Logged here are 14 crystals that contain lead with their minimum optical phonon frequency, minimum direct gap and refractive index, computed at the r2SCAN level using the unnamed code.

<table>
<tr><th>crystal</th><th>structure</th><th>min. optical phonon at Γ (cm⁻¹)</th><th>minimum direct gap (eV)</th><th>long-wavelength refractive index</th></tr>
<tr><td>Ca3PbF8</td><td>Pm-3m</td><td>106.0</td><td>6.088</td><td>1.57</td></tr>
<tr><td>CsRbPb2Cl6</td><td>Pmn2_1</td><td>22.2</td><td>3.889</td><td>1.80</td></tr>
<tr><td>CsPbBr3</td><td>Pnma</td><td>19.1</td><td>3.394</td><td>1.91</td></tr>
<tr><td>PbSb2O6</td><td>P-31m</td><td>73.7</td><td>2.997</td><td>2.02</td></tr>
<tr><td>MoPb2O5</td><td>C2/m</td><td>35.0</td><td>3.334</td><td>2.09</td></tr>
<tr><td>HfPbO3</td><td>R3m</td><td>77.0</td><td>3.536</td><td>2.31</td></tr>
<tr><td>PbZrO3</td><td>R3m</td><td>90.0</td><td>3.578</td><td>2.32</td></tr>
<tr><td>SnPbO3</td><td>cubic perovskite</td><td>-108.4</td><td>3.330</td><td>2.37</td></tr>
<tr><td>Si5PbN8</td><td>R-3m</td><td>127.5</td><td>1.555</td><td>2.40</td></tr>
<tr><td>ZrTi2Pb3O9</td><td>Pmm2</td><td>43.0</td><td>2.663</td><td>2.42</td></tr>
<tr><td>TlPbI3</td><td>Cmcm</td><td>12.1</td><td>2.525</td><td>2.42</td></tr>
<tr><td>Pb3O4</td><td>Pbam</td><td>31.5</td><td>1.904</td><td>2.43</td></tr>
<tr><td>PbTiO3</td><td>P4mm</td><td>98.8</td><td>3.179</td><td>2.44</td></tr>
<tr><td>PbTiO3</td><td>R3m</td><td>58.2</td><td>2.733</td><td>2.57</td></tr>
</table>

In this table there is no clear relation between minimum optical phonon frequency and minimum direct gap. For minimum optical phonon frequency, the extremes are Si5PbN8 at 127.5 cm⁻¹ and SnPbO3 at -108.4 cm⁻¹, the former being the highest and the latter the lowest in the set.

Where the table gives a phonon frequency below zero, read it as imaginary: the structure is not stable in this form.